Computed values for films that contain silicon: ionisation energy, minimum direct gap and electron affinity

For 15 films that contain silicon, the ionisation energy, minimum direct gap and electron affinity were calculated with PBEsol, using GPAW 26.7.0, and are collected in the table below.

| crystal | crystal structure | film | ionisation energy (eV) | minimum direct gap (eV) | electron affinity (eV) |
|---|---|---|---|---|---|
| ZrSiO4(100) | I-4m2 | 5.6 Å | 5.91 | 3.3 | 2.713 |
| Si3GeC2(100) | Imm2 | 6.2 Å | 5.18 | 0.6 | 4.783 |
| Mg5Si5As8P2(11-20) | – | 10 Å, P at the surface | 4.77 | 0.5 | 4.311 |
| SiGe5(010) | Imm2 | 6.0 Å, H-capped | 4.67 | 1.4 | 3.389 |
| SiGe4(100) | C2/m | 17.2 Å, H-capped | 4.39 | 0.8 | 3.751 |
| SiGe3(110) | C2/m | 3.8 Å, H-capped | 5.45 | 2.7 | 2.825 |
| Si3Ge(100) | Fmm2 | 7.8 Å, H-capped | 4.78 | 1.3 | 3.565 |
| Li2CdSiO4(100) | C2/m | 19.2 Å | 2.62 | 2.3 | 0.587 |
| SrGaSiH(11-20) | P3m1 | 8.3 Å | 4.06 | 0.7 | 3.549 |
| SiGe(100) | Ama2 | 3.9 Å, H-capped | 4.98 | 2.0 | 2.952 |
| SiO2(100) | rutile | 18.9 Å | 8.51 | 4.6 | 3.958 |
| Si5Ge(11-20) | P3m1 | 7.8 Å, H-capped | 4.67 | 1.1 | 3.560 |
| Si2Sn(11-20) | P3m1 | 6.2 Å, H-capped | 4.75 | 1.4 | 3.364 |
| MgSiN2(11-20) | P3m1 | 9.3 Å | 4.73 | 1.8 | 2.968 |
| Si2Ge(010) | Imma | 5.8 Å, H-capped | 4.55 | 1.3 | 3.247 |

As a tendency, a larger minimum direct gap goes with a smaller electron affinity. A few crystals may depart from it. The trend does not hold for SiO2(100) and Si2Ge(010). Although SiO2(100) has the larger minimum direct gap, 4.6 eV compared with 1.3 eV, its electron affinity of 3.958 eV is larger than that of Si2Ge(010), 3.247 eV.